Maximum atomic spin moment and density for a set of crystals that contain germanium

Each row of the table below is one of 6 crystals that contain germanium. The columns give the maximum atomic spin moment and density, which we calculated with PBE in VASP 6.6.1.

| crystal | structure | max. spin moment of an atom (μB) | density (g/cm³) |
|---|---|---|---|
| LiFe3Co3SiGe3 | R3m | 1.86 | 7.30 |
| MnFe2Ge | Heusler | 2.62 | 8.63 |
| TiCo6Si3Ge3 | P3m1 | 0.17 | 7.26 |
| CeCo2SiGe | I4mm | 0.45 | 7.50 |
| AlCo4Ge | P-6m2 | 1.06 | 7.98 |
| CuGeO2 | P3m1 | 0.17 | 5.19 |

Of all the crystals, MnFe2Ge had the highest density (8.63 g/cm³), while CuGeO2 had the lowest (5.19 g/cm³). When we sorted the crystals by maximum atomic spin moment, the density mostly rose along with it: where the maximum atomic spin moment was larger, the density was usually higher too. The trend did not hold for every pair. LiFe3Co3SiGe3 had the larger maximum atomic spin moment (1.86 μB against 0.45 μB), yet its density (7.30 g/cm³) was lower than that of CeCo2SiGe (7.50 g/cm³).

Volumes from PBE are usually a bit too large, which means the densities are usually a bit too low.